### Calculated values of densities of states near the Fermi level for crystals that contain carbon

The table below lists the densities of states near the Fermi level of 11 crystals that contain carbon, as they were calculated with PBEsol in VASP. No calculation was needed for the mean atomic mass, which was obtained from the formula of each crystal.

| crystal | structure | DOS within 0.2 eV of the Fermi level (states/eV per atom) | mean atomic mass (u) |
|---|---|---|---|
| Cr6Cu2CN | Fm-3m | 1.4 | 46.5 |
| SnGeSiC | Pm | 0.3 | 57.9 |
| Si2Ge3C | Cm | 0.1 | 47.7 |
| HfNbCN | P4/mmm | 0.4 | 74.4 |
| Si5C3 | P3m1 | 0.2 | 22.1 |
| Zr2CO | P4/mmm | 0.4 | 52.6 |
| HfTiC2 | C2/m | 0.1 | 62.6 |
| HfTiC2 | R-3m | 0.1 | 62.6 |
| TaC | P-62m | 0.6 | 96.5 |
| Zr2NbCN2 | Pm | 0.5 | 52.6 |
| Ta2W3CN4 | Amm2 | 0.3 | 98.1 |

Crystals that contain nitrogen, of which there were 4, had a mean density of states near the Fermi level of 0.7 states/eV per atom, compared with 0.3 states/eV per atom for all others. The density of states near the Fermi level and the mean atomic mass did not show any clear connection here.